Crystals with the rock-salt structure: calculated lattice parameter a, Young's modulus, elastic constant C12 and elastic constant C11

The table below lists the lattice parameter a, Young's modulus, elastic constant C12 and elastic constant C11 of 16 crystals with the rock-salt structure, calculated with PET-OMat-S in UPET.

| crystal | a (Å) | Young's modulus (GPa) | C12 (GPa) | C11 (GPa) |
|---|---|---|---|---|
| TlCl | 6.52 | 18.8 | 9.68 | 38.30 |
| CuO | 4.24 | 29.7 | 166.07 | 174.42 |
| NaCl | 5.69 | 36.6 | 11.91 | 46.78 |
| BaTe | 7.09 | 40.3 | 9.31 | 65.51 |
| SrTe | 6.73 | 50.4 | 12.57 | 75.62 |
| GeSb | 5.83 | 53.1 | 36.09 | 125.51 |
| SnSe | 6.06 | 58.1 | 11.13 | 116.81 |
| ScTe | 5.90 | 59.8 | 23.30 | 146.18 |
| LaAs | 6.20 | 90.8 | 21.71 | 144.15 |
| ZrAs | 5.47 | 117.9 | 44.77 | 278.09 |
| YAs | 5.83 | 119.4 | 23.72 | 173.62 |
| NiH | 3.71 | 161.8 | 175.46 | 273.80 |
| CaO | 4.84 | 177.1 | 59.88 | 204.09 |
| NiO | 4.23 | 230.7 | 102.30 | 326.56 |
| MgO | 4.26 | 279.5 | 93.23 | 271.92 |
| HoN | 4.88 | 301.2 | 74.24 | 334.14 |

The largest lattice parameter a in the table belongs to BaTe (7.09 Å), the smallest to NiH (3.71 Å). As a general tendency, a larger lattice parameter a goes with a lower elastic constant C12 in this table. One exception: ScTe has the larger lattice parameter a (5.90 Å against 5.69 Å for NaCl), yet its elastic constant C12 (23.30 GPa) is higher than that of NaCl (11.91 GPa). With a lattice parameter a of 4.24 Å for CuO and 4.26 Å for MgO, the two are close in lattice parameter a. Their elastic constants C12, 166.07 GPa and 93.23 GPa, are not. Splitting the table, the 4 crystals that contain oxygen average 4.39 Å in lattice parameter a, while the remaining ones average 5.83 Å.